Here we present defect formation energy, outward shift of the neighbours and maximum shift of a host atom for 17 titanium vacancies, all calculated with r2SCAN in the unnamed code.

```
crystal      crystal structure                                                      defect  defect formation energy (eV)  mean outward shift of neighbours (Å)  max. shift of a host atom (Å)
Sr2HfTiO6                 I4/m                                Ti vacancy, cell of 39 atoms                        17.223                                 0.084                           0.14
Zr2HfTiO8                  I-4                                Ti vacancy, cell of 47 atoms                        15.687                                 0.167                           0.17
Ti3NbO8                   Cmmm                  Ti vacancy (site 2 of 2), cell of 23 atoms                        10.115                                 0.138                           0.18
TiO2                  P4_2/mnm                                Ti vacancy, cell of 47 atoms                         6.115                                 0.185                           0.44
Ti3WO8                    Cmmm                  Ti vacancy (site 1 of 2), cell of 23 atoms                         5.198                                 0.151                           0.24
HfTiSe4                     Pc                                Ti vacancy, cell of 23 atoms                         5.170                                 0.140                           0.82
Ti6CN5                    C2/m          Ti vacancy (next to 2 C and 4 N), cell of 23 atoms                         4.632                                 0.073                           0.09
Sc3TiN4                  Pm-3m                                Ti vacancy, cell of 31 atoms                         4.165                                 0.223                           0.22
HfTi3Si8                  C222                  Ti vacancy (site 2 of 2), cell of 35 atoms                         4.129                                -0.031                           0.14
Ti4Ni3IrSi4                 Pm  Ti vacancy (next to 2 Ir, 4 Ni and 5 Si), cell of 23 atoms                         3.822                                -0.028                           0.12
TiPtSi                    Pnma                                Ti vacancy, cell of 23 atoms                         3.114                                -0.016                           0.12
Zr3Ti4N7                  C2/m                  Ti vacancy (site 2 of 2), cell of 41 atoms                         2.707                                 0.122                           0.17
Ti                         hcp                                Ti vacancy, cell of 35 atoms                         2.343                                -0.015                           0.05
Ti5Ge3N               P6_3/mcm                  Ti vacancy (8-fold site), cell of 35 atoms                         2.304                                -0.076                           0.11
TiAl2                     Cmmm                                Ti vacancy, cell of 35 atoms                         2.294                                -0.031                           0.12
Ti4Al5Ag                P4/mmm                  Ti vacancy (site 2 of 2), cell of 39 atoms                         1.897                                -0.030                           0.10
Ti3Sn               Cu3Au type                                Ti vacancy, cell of 31 atoms                         1.255                                -0.004                           0.02
```

The maximum shift of a host atom and the outward shift of the neighbours broadly rise together: where the maximum shift of a host atom is larger, the outward shift of the neighbours is mostly larger. The trend does not hold for the Ti vacancy in HfTi3Si8 and the Ti vacancy in Ti6CN5. Although the Ti vacancy in HfTi3Si8 has the larger maximum shift of a host atom (0.14 Å versus 0.09 Å), its outward shift of the neighbours of -0.031 Å is smaller than the 0.073 Å of the Ti vacancy in Ti6CN5. In this set, the maximum shift of a host atom spans 0.02 Å (the Ti vacancy in Ti3Sn) to 0.82 Å (the Ti vacancy in HfTiSe4). On average, the maximum shift of a host atom is 0.32 Å for the 4 crystals that contain hafnium and 0.15 Å for the others. Defect energies are for neutral defects, with atoms exchanged with the pure elements.